This table holds the maximum gap near the Fermi level and maximum shift of a host atom that I calculated for 10 point defects in crystals that contain gallium. The calculations were done with LDA in VASP.

| crystal | crystal structure | defect | max. gap near the Fermi level (eV) | max. shift of a host atom (Å) |
|---|---|---|---|---|
| Al3GaO6 | R3 | Al-on-Ga antisite, cell of 40 atoms | 5.3 | 0.06 |
| Al5GaN6 | Cm | Ga-on-Al antisite (site 2 of 5), cell of 36 atoms | 3.8 | 0.05 |
| MgGa2O4 | spinel | Ga-on-Mg antisite, cell of 28 atoms | 3.0 | 0.04 |
| Al2GaInO6 | Cm | O vacancy (next to 3 Al and 1 Ga), cell of 29 atoms | 2.0 | 0.85 |
| AlGa2AsP2 | P3m1 | Ga vacancy (next to 4 P), cell of 23 atoms | 1.2 | 0.24 |
| GaAlN2 | P3m1 | N-on-Al antisite, cell of 36 atoms | 1.0 | 0.19 |
| AlGaIn2N4 | Pm | In interstitial, cell of 33 atoms | 0.7 | 1.89 |
| Al5GaSb6 | P3m1 | Al interstitial, cell of 49 atoms | 0.5 | 2.50 |
| AlGa2InS6 | R3 | In interstitial, cell of 31 atoms | 0.3 | 0.50 |
| GaP | R-3m | P interstitial, cell of 29 atoms | 0.2 | 1.19 |

Of all the crystals, the Al interstitial in Al5GaSb6 has the largest maximum shift of a host atom, at 2.50 Å, and the Ga-on-Mg antisite in MgGa2O4 has the smallest, at 0.04 Å. Sorting by maximum shift of a host atom shows a tendency: the crystals with a larger maximum shift of a host atom mostly have a smaller maximum gap near the Fermi level.

This does not hold for the Al-on-Ga antisite in Al3GaO6 and the Ga-on-Mg antisite in MgGa2O4. Although the Al-on-Ga antisite in Al3GaO6 has the larger maximum shift of a host atom (0.06 Å against 0.04 Å), its maximum gap near the Fermi level of 5.3 eV is larger than that of the Ga-on-Mg antisite in MgGa2O4, 3.0 eV. I also find the tendency broken by the O vacancy in Al2GaInO6 and the N-on-Al antisite in GaAlN2. The maximum shift of a host atom of the O vacancy in Al2GaInO6 is larger, 0.85 Å compared with 0.19 Å, but its maximum gap near the Fermi level of 2.0 eV is larger than the 1.0 eV of the N-on-Al antisite in GaAlN2.